Crystals that contain zinc: formation energy and density

For each of 13 crystals that contain zinc the table gives formation energy and density from SG4 calculations run in VASP.

| crystal | formation energy (eV/atom) | density (g/cm³) |
|---|---|---|
| Sc2ZnGa (P4/mmm) | -0.5393 | 5.2 |
| SrZn2As2 (P-3m1) | -0.6175 | 5.6 |
| ZnCu2GeSe4 (I-4) | -0.3177 | 5.6 |
| Cu2ZnSnSe4 (I-4) | -0.3457 | 5.7 |
| Cu2ZnSnSe4 (I-42m) | -0.3423 | 5.7 |
| Zn2GaAgTe4 (I-42m) | -0.2701 | 5.9 |
| ZnCu2GeTe4 (Ama2) | -0.1070 | 6.1 |
| ZnCdCu4Ge2Te8 (C2) | -0.0984 | 6.1 |
| SrZn2N2 (P-3m1) | -0.2964 | 6.2 |
| ZnSnTe2 (P-3m1) | -0.2241 | 7.0 |
| ZnSnTe2 (R-3m) | -0.2273 | 7.0 |
| ZnTe (rock salt) | -0.1619 | 7.1 |
| ZnHg3Te4 (P-43m) | -0.1698 | 7.5 |

Of all entries, ZnHg3Te4 reaches the highest density, 7.5 g/cm³, while Sc2ZnGa has the lowest density, 5.2 g/cm³. In this table, a higher formation energy usually comes with a higher density. The tendency fails for ZnCu2GeTe4 compared with ZnSnTe2 (P-3m1). Its formation energy is higher (-0.1070 eV/atom against -0.2241 eV/atom), but its density is lower (6.1 g/cm³ against 7.0 g/cm³).